## Density of states near the Fermi level and distance to the site's neighbours of point defects in crystals that contain aluminium from calculation

The following table summarizes the density of states near the Fermi level and distance to the site's neighbours calculated for 17 point defects in crystals that contain aluminium, where every calculation used PBEsol in the unnamed plane-wave code.

| crystal | crystal structure | defect | DOS within 0.4 eV of the Fermi level (states/eV per atom) | mean distance to neighbours (Å) |
|---|---|---|---|---|
| ScAl | CsCl type | Zr-doped, cell of 32 atoms | 0.515 | 2.91 |
| Al8NiCuMo2 | P4/mmm | Cd-doped, cell of 24 atoms | 0.228 | 2.86 |
| TaNbAl6 | Cmmm | Zr-doped, −0.75% biaxial strain in the (010) plane, cell of 32 atoms | 0.195 | 2.83 |
| Al5NiCu | R3m | Zn-doped, cell of 28 atoms | 0.385 | 2.80 |
| NbAl6W | P4/mmm | 2.08% Zn | 0.399 | 2.78 |
| Al | Immm | Ir-doped, cell of 48 atoms | 0.401 | 2.76 |
| Al5Cu3Ru2 | C2/m | 20% Ge | 0.294 | 2.74 |
| NbAl2Ni | I-4m2 | 20% Ta | 0.792 | 2.72 |
| AlPt | P2_13 | Ag-doped, cell of 32 atoms | 0.126 | 2.67 |
| La3AlO | Pm-3m | S-doped, cell of 40 atoms | 0.704 | 2.66 |
| Al5Ni3 | C2/m | Ga-doped, cell of 32 atoms | 0.407 | 2.64 |
| MnAl | P4/mmm | 5% Ga | 0.592 | 2.63 |
| NbAlCo2 | Heusler | Ir-doped, cell of 32 atoms | 0.567 | 2.62 |
| AlP | NiAs type | S-doped, cell of 48 atoms | 0.132 | 2.56 |
| Al5FeCu4 | P4/mmm | Ru-doped, cell of 40 atoms | 0.308 | 2.50 |
| Ti3AlC2 | P6_3/mmc | Zr-doped, cell of 48 atoms | 0.324 | 2.18 |
| Ti4TaAl2C3 | R3m | B-doped, cell of 40 atoms | 0.360 | 2.15 |

The distance to the site's neighbours is largest for Zr-doped ScAl (2.91 Å) and smallest for B-doped Ti4TaAl2C3 (2.15 Å). In this set of crystals, knowing the distance to the site's neighbours gives little indication of the density of states near the Fermi level.